# Crystals of space group Fd-3m: Young's modulus and density

We calculated Young's modulus and density for 9 crystals of space group Fd-3m with PBE, running VASP 6.6.1. The values follow.

```json
[
  {"crystal": "TiO2", "Young's modulus (GPa)": 49, "density (g/cm³)": 1.79},
  {"crystal": "GaH3", "Young's modulus (GPa)": 66, "density (g/cm³)": 2.39},
  {"crystal": "AlH3", "Young's modulus (GPa)": 73, "density (g/cm³)": 1.07},
  {"crystal": "Ga2Ge2O7", "Young's modulus (GPa)": 137, "density (g/cm³)": 5.99},
  {"crystal": "SiO2", "Young's modulus (GPa)": 143, "density (g/cm³)": 1.92},
  {"crystal": "AgSbO3", "Young's modulus (GPa)": 161, "density (g/cm³)": 6.51},
  {"crystal": "V2Pb2O7", "Young's modulus (GPa)": 188, "density (g/cm³)": 7.52},
  {"crystal": "CsSe2O6", "Young's modulus (GPa)": 197, "density (g/cm³)": 5.20},
  {"crystal": "Sn3N4", "Young's modulus (GPa)": 235, "density (g/cm³)": 7.17}
]
```

Crystals with a higher Young's modulus mostly have a higher density as well. An exception is CsSe2O6. Its Young's modulus, 197 GPa, is higher than that of AgSbO3, 161 GPa, but its density, 5.20 g/cm³, is lower than the 6.51 g/cm³ of AgSbO3.